Calculated density of states near the Fermi level, density and maximum atomic spin moment of crystals that contain nitrogen

For 6 crystals that contain nitrogen, I calculated the density of states near the Fermi level, density and maximum atomic spin moment with PBE+D3(BJ) in VASP. The results are in the table below.

| crystal | structure | DOS within 0.2 eV of the Fermi level (states/eV per atom) | density (g/cm³) | max. spin moment of an atom (μB) |
|---|---|---|---|---|
| TiN | I4/mmm | 0.583 | 4.63 | 0.12 |
| LiVNCl | P-6m2 | 0.460 | 3.94 | 0.73 |
| LiVBrN | P-6m2 | 0.420 | 5.08 | 0.80 |
| VSbN2Cl2 | R3m | 0.403 | 4.63 | 0.44 |
| ZnNiBrN | R3m | 0.298 | 6.56 | 1.27 |
| CuSe2C2N2 | P-1 | 0.281 | 3.52 | 0.38 |

The maximum atomic spin moment is largest for ZnNiBrN and smallest for TiN, at 1.27 μB and 0.12 μB. The density and the maximum atomic spin moment tend to rise together: crystals with a higher density mostly show a larger maximum atomic spin moment. This does not hold for TiN and LiVNCl. The density of TiN is higher, at 4.63 g/cm³ against 3.94 g/cm³, but its maximum atomic spin moment is smaller, at 0.12 μB against 0.73 μB.